Crystals of space group Pmmm and their Fermi velocity and net spin moment per atom

So what's in the table: 7 crystals of space group Pmmm, with Fermi velocity and net spin moment per atom for each, worked out using TPSS in VASP 6.6.1. The geometries come from an earlier relaxation with PBEsol.

| crystal | mean Fermi velocity (×10⁵ m/s) | net moment per atom (μB) |
|---|---|---|
| MnFePdPt | 3.21 | 1.849 |
| Fe2CoPt | 3.09 | 1.837 |
| Fe2CoNi | 3.16 | 1.817 |
| FeCoNiPt | 4.30 | 1.404 |
| FeCoNiPd | 4.44 | 1.393 |
| MnNiPdPt | 3.66 | 1.199 |
| Ni3Pd | 2.39 | 0.571 |

Of all the crystals listed, MnFePdPt comes out with the largest net spin moment per atom, 1.849 μB, while Ni3Pd has the smallest, 0.571 μB. If you try to line up Fermi velocity against net spin moment per atom here, no pattern really shows up. Averaged over the 4 crystals that contain palladium, net spin moment per atom comes to 1.253 μB. For all the others it's 1.686 μB.